This table collects band gap and formation energy for 15 crystals that contain scandium, all obtained from PBEsol calculations in VASP.

```
crystal               band gap (eV)  formation energy (eV/atom)
Sc2HfSiO7 (Cm)                4.546                       -3.38
ScTaO4 (I4_1md)               3.168                       -3.26
LiScZr2O6 (C2/m)              3.407                       -3.16
Mg2ScAl3O8 (R-3m)             4.457                       -3.13
ScCuF4 (R-3m)                 0.674                       -2.78
Sc5VN6 (P-3m1)                0.000                       -1.94
YSc8AlN10 (Cmmm)              0.000                       -1.92
ScInCd3O6 (R3m)               0.527                       -1.68
Y3Sc4InN8 (Pmmm)              0.173                       -1.65
Sc2GaN3 (P-6m2)               0.804                       -1.36
ScGaN2 (Pna2_1)               3.175                       -1.15
Sc3Ta3Ga2N2 (Amm2)            0.000                       -0.96
Ca2Mg2ScHfGe4 (Amm2)          0.000                       -0.59
CaScGa8 (C2/m)                0.000                       -0.31
ScMn2Sb2 (P-3m1)              0.000                       -0.14
```

With a band gap of 3.168 eV for ScTaO4 and 3.175 eV for ScGaN2, the two are almost equal in band gap. Their formation energy, at -3.26 eV/atom and -1.15 eV/atom, is not. Most crystals with a larger band gap show a lower formation energy. One exception is ScGaN2 against Sc5VN6: ScGaN2 has the larger band gap (3.175 eV against 0.000 eV), yet its formation energy is higher (-1.15 eV/atom against -1.94 eV/atom).